**Crystals that contain scandium and their calculated density and volume per atom**

For 12 crystals that contain scandium we calculated the density and volume per atom with rev-vdW-DF2, using Quantum ESPRESSO, and the results are collected in the table below.

| crystal | structure | density (g/cm³) | volume per atom (Å³) |
|---|---|---|---|
| ScAuAsCl | P3m1 | 5.849 | 25.0 |
| Sc4GeTe6S | P-3m1 | 5.258 | 27.6 |
| ScSbSe3 | R3m | 5.256 | 25.5 |
| Sc2GeTe3Se | R3m | 5.036 | 29.4 |
| ScB5As6 | Amm2 | 4.692 | 16.2 |
| Sc2GeTe2S2 | R3m | 4.385 | 26.1 |
| ScN | rock salt | 4.325 | 11.3 |
| ScAlSe3 | P3m1 | 4.161 | 24.6 |
| ScGe2SbS5 | P3m1 | 4.083 | 21.3 |
| ScBN2 | P-3m1 | 3.514 | 9.9 |
| ScBN2 | P-62m | 3.243 | 10.7 |
| ScB7N8 | Amm2 | 2.517 | 9.6 |

The density tends to follow the volume per atom, being higher for most crystals whose volume per atom is larger. Sc2GeTe3Se and ScAuAsCl run against this tendency. Although the volume per atom of Sc2GeTe3Se is larger, 29.4 Å³ as against 25.0 Å³, its density (5.036 g/cm³) is lower than that of ScAuAsCl (5.849 g/cm³). To obtain the density, the mean atomic mass is divided by the volume per atom. For masses in u and volumes in Å³, the factor 1.6605 converts the result to g/cm³. The density is highest for ScAuAsCl (5.849 g/cm³) and lowest for ScB7N8 (2.517 g/cm³). Taken as a group, the 4 crystals that contain nitrogen average 3.400 g/cm³ in density, against 4.840 g/cm³ for all other entries. A similar volume per atom, 25.0 Å³ for ScAuAsCl and 24.6 Å³ for ScAlSe3, does not mean a similar density here: the values are 5.849 g/cm³ and 4.161 g/cm³. Calculations of this kind do not show whether all of these crystals can be made, and some of them exist only on paper.